Distance to the site's neighbours and change in volume per atom of germanium-doped crystals

This table gives distance to the site's neighbours and change in volume per atom for 11 germanium-doped crystals. They were computed in the unnamed code at the HSE06 level.

<table>
<tr><th>crystal</th><th>crystal structure</th><th>defect</th><th>mean distance to neighbours (Å)</th><th>change in volume (%)</th></tr>
<tr><td>YC2</td><td>I4/mmm</td><td>Ge-doped, cell of 24 atoms</td><td>1.8048</td><td>3.346</td></tr>
<tr><td>SiC</td><td>P3m1</td><td>Ge-doped, cell of 70 atoms</td><td>2.1778</td><td>2.300</td></tr>
<tr><td>ZnAg2SiS4</td><td>Pc</td><td>Ge-doped, cell of 32 atoms</td><td>2.2239</td><td>0.840</td></tr>
<tr><td>Mg2Pd3Si</td><td>R-3m</td><td>Ge-doped, cell of 24 atoms</td><td>2.5072</td><td>0.917</td></tr>
<tr><td>In3AgP2Te2</td><td>P-4m2</td><td>Ge-doped, cell of 32 atoms</td><td>2.6008</td><td>0.524</td></tr>
<tr><td>La3Au3Bi4</td><td>I-43d</td><td>Ge-doped, cell of 40 atoms</td><td>2.6815</td><td>-0.773</td></tr>
<tr><td>TiAl3</td><td>Cu3Au type</td><td>Ge-doped, cell of 32 atoms</td><td>2.7976</td><td>-0.031</td></tr>
<tr><td>Ag</td><td>fcc</td><td>Ge-doped, cell of 27 atoms</td><td>2.9238</td><td>0.005</td></tr>
<tr><td>GaTe</td><td>rock salt</td><td>Ge-doped, cell of 54 atoms</td><td>2.9424</td><td>0.186</td></tr>
<tr><td>Bi</td><td>R-3m</td><td>Ge-doped, cell of 32 atoms</td><td>3.1780</td><td>-0.999</td></tr>
<tr><td>Ca2In8Ag</td><td>P4/mmm</td><td>Ge-doped, cell of 44 atoms</td><td>3.2917</td><td>-0.626</td></tr>
</table>

Across the table, the distance to the site's neighbours tends to be smaller in crystals whose change in volume per atom is larger. Ge-doped GaTe departs from this pattern relative to Ge-doped La3Au3Bi4. Its change in volume per atom is larger, 0.186 % against -0.773 %, while its distance to the site's neighbours is larger, 2.9424 Å against 2.6815 Å.